Density and volume per atom of crystals that contain iridium

Computed with MACE-MPA-0 (MACE 0.3.16): density and volume per atom for 14 crystals that contain iridium.

| crystal | density (g/cm³) | volume per atom (Å³) |
|---|---|---|
| Pt3Ir (P4/mmm) | 21.065 | 15.32 |
| NdIr3B2 (P6/mmm) | 14.830 | 13.86 |
| Fe2Ni4Ir3 (Imm2) | 13.596 | 12.53 |
| NiPt2IrSi4 (Pm) | 10.920 | 14.32 |
| TiIrRu2O8 (P2/m) | 7.192 | 10.97 |
| Rh2Ir (Immm) | 15.523 | 14.19 |
| NiPd2Ir5Si8 (Cm) | 10.552 | 14.33 |
| IrO2 (P4_2/mnm) | 11.171 | 11.11 |
| Al2Ir (I4/mmm) | 9.513 | 14.32 |
| Al8Cu6IrRu (Cmmm) | 6.975 | 13.25 |
| TiNb3Ir8 (P-4m2) | 15.936 | 16.19 |
| AuIr (CsCl type) | 19.829 | 16.30 |
| Pt2RhIrO8 (Immm) | 10.083 | 11.16 |
| LiCuIr2O6 (R3) | 8.910 | 10.27 |

Crystals with a larger volume per atom mostly have a higher density too. One exception is Al2Ir. Its volume per atom is larger than that of Fe2Ni4Ir3 (14.32 Å³ vs 12.53 Å³), but its density is lower (9.513 g/cm³ vs 13.596 g/cm³). The density follows from mean atomic mass over volume per atom. Taking the mass in u and the volume in Å³, a factor of 1.6605 converts to g/cm³. The 4 crystals that contain oxygen have a mean volume per atom of 10.88 Å³, the others 14.46 Å³.